This table covers 12 films that contain titanium. For each crystal it gives density of states near the Fermi level and work function. The values come from LDA calculations run in GPAW. Before these calculations, the structures had been relaxed with r2SCAN.

```
crystal          crystal structure    film  DOS within 0.2 eV of the Fermi level (states/eV per atom)  work function (eV)
TiAl(100)                   P4/nmm   7.0 Å                                                      0.915                3.72
TiMoN(110)                  I4_1md   4.4 Å                                                      0.992                3.94
TiSi(100)                     Cmmm   7.2 Å                                                      0.705                4.11
Hf2TiN3(100)                P2_1/m   5.4 Å                                                      0.464                4.21
ZrTiSi2Ge2(100)                 C2   4.4 Å                                                      0.462                4.29
Ti2AlCu(110)                  Pmmm   9.2 Å                                                      1.143                4.52
TiNiSiGe(100)               Pmn2_1   7.7 Å                                                      0.533                4.54
TiCoSi4(010)                  Amm2   3.5 Å                                                      0.758                4.78
TiMoP2(010)                   Imm2   8.2 Å                                                      0.671                4.80
TiRu(110)                CsCl type   6.5 Å                                                      0.772                4.85
TiIrSi2(001)                P2_1/m  18.1 Å                                                      0.544                5.06
TiAu4(100)                    I4/m   6.5 Å                                                      0.746                5.43
```

The work function is largest for TiAu4(100) (5.43 eV) and smallest for TiAl(100) (3.72 eV). No clear tendency links the work function to the density of states near the Fermi level in these data.